A table of crystals that contain molybdenum with their densities of states near the Fermi level

Calculations with PBEsol in GPAW supply the densities of states near the Fermi level of 11 crystals that contain molybdenum, and these values make up the table below. The crystal structures used here had previously been relaxed with PBE. The mean atomic mass in the table is not a result of the calculations. It follows directly from the chemical formula.

```
crystal     structure  DOS within 0.2 eV of the Fermi level (states/eV per atom)  mean atomic mass (u)
ZrMoN2           R-3m                                                       0.55                  53.8
W7Mo            P-4m2                                                       0.33                 172.9
ReMo             Cmm2                                                       0.93                 141.1
WMoC2           P-3m1                                                       0.35                  76.0
Nb2V3Mo3         Pmm2                                                       1.03                  78.3
TaWMoN3          P3m1                                                       0.50                  83.8
Mo3GeSnC3        P3m1                                                       0.53                  64.4
K2MoBr3Cl3        R3m                                                       0.62                  57.8
ScTaMo2          P2/m                                                       0.98                 104.5
HfMoO4F2         Pmmm                                                       0.25                  47.1
RuMoN2           R-3m                                                       0.72                  56.3
```

For these crystals, knowing the mean atomic mass tells us little about the density of states near the Fermi level. The 3 crystals that contain tungsten have a mean density of states near the Fermi level of 0.39 states/eV per atom, the others one of 0.70 states/eV per atom. The highest density of states near the Fermi level in the table belongs to Nb2V3Mo3 (1.03 states/eV per atom), the lowest to HfMoO4F2 (0.25 states/eV per atom).